**Computed values of band gap, effective electron mass and effective hole mass for crystals that contain lutetium**

For 13 crystals that contain lutetium, the band gap, effective electron mass and effective hole mass were computed at the PBEsol level with FLEUR MaX-R8.1. The results are collected in the table. All crystal structures had first been relaxed with PBE before the values were calculated. Mean atomic masses are obtained from the formulas alone and were not calculated.

```
crystal	mean atomic mass (u)	band gap (eV)	electron mass (mₑ)	hole mass (mₑ)
LuAgO2 (R-3m)	79	0.6	0.2	1.14
LuTlO2 (R-3m)	103	1.0	0.6	0.53
NaLuSeS (I4_1md)	77	1.9	0.4	0.51
LaLuO3 (I4/mcm)	72	2.3	0.9	0.82
LaLuAl2O6 (P-3m1)	46	3.1	0.4	1.92
RbLuO2 (R-3m)	73	3.2	0.4	0.91
Na2LaLuO4 (I-4m2)	53	3.2	0.4	1.02
LuYAl2O6 (P-3m1)	41	3.4	0.4	1.26
LuScAl2O6 (P-3m1)	37	3.7	0.4	1.19
LaLuAl2O6 (I-42m)	46	3.8	0.7	1.11
LuYO3 (P3m1)	62	3.9	0.4	0.86
LiLuO2 (R-3m)	53	4.1	0.8	2.30
LaLuAl2O6 (R32)	46	4.8	1.6	0.90
```

Among the crystals listed, LaLuAl2O6 (R32) has the largest band gap, at 4.8 eV, and LuAgO2 the smallest, at 0.6 eV. Crystals with a higher mean atomic mass tend to have a smaller band gap.

An exception is formed by LuYO3 and LaLuAl2O6 (P-3m1): the mean atomic mass of LuYO3 (62 u) is higher than that of LaLuAl2O6 (P-3m1) (46 u), yet its band gap (3.9 eV) is larger than that of LaLuAl2O6 (P-3m1) (3.1 eV). The mean band gap amounts to 3.8 eV among the 5 crystals that contain aluminium and to 2.5 eV among the rest.

Measured band gaps are usually larger than those calculated with PBEsol.